## Results for crystals of three elements: volume per atom and Fermi velocity

Computed values of the volume per atom and Fermi velocity are given for 6 crystals of three elements. We used PBE within VASP.

| crystal | volume per atom (Å³) | mean Fermi velocity (×10⁵ m/s) |
|---|---|---|
| CoPtTe2 (R-3m) | 22.6 | 3.0 |
| Co2AgRh (P3m1) | 13.6 | 3.7 |
| MnMoP2 (P-3m1) | 13.6 | 3.8 |
| TiWSi2 (P-6m2) | 15.0 | 4.4 |
| Nb2BO (R-3m) | 12.0 | 7.0 |
| WMoN2 (P-3m1) | 10.2 | 7.2 |

Crystals with a larger volume per atom tend to have a lower Fermi velocity. The trend is not strict. An exception appears for TiWSi2 and Co2AgRh. Their volumes per atom are 15.0 Å³ and 13.6 Å³, so the volume per atom of TiWSi2 is larger. Their Fermi velocities are 4.4 ×10⁵ m/s and 3.7 ×10⁵ m/s, so the Fermi velocity of TiWSi2 is higher. CoPtTe2 has the largest volume per atom in the table, at 22.6 Å³. WMoN2 has the smallest, at 10.2 Å³. With PBE, volumes tend to come out slightly larger than measured, and densities slightly too low.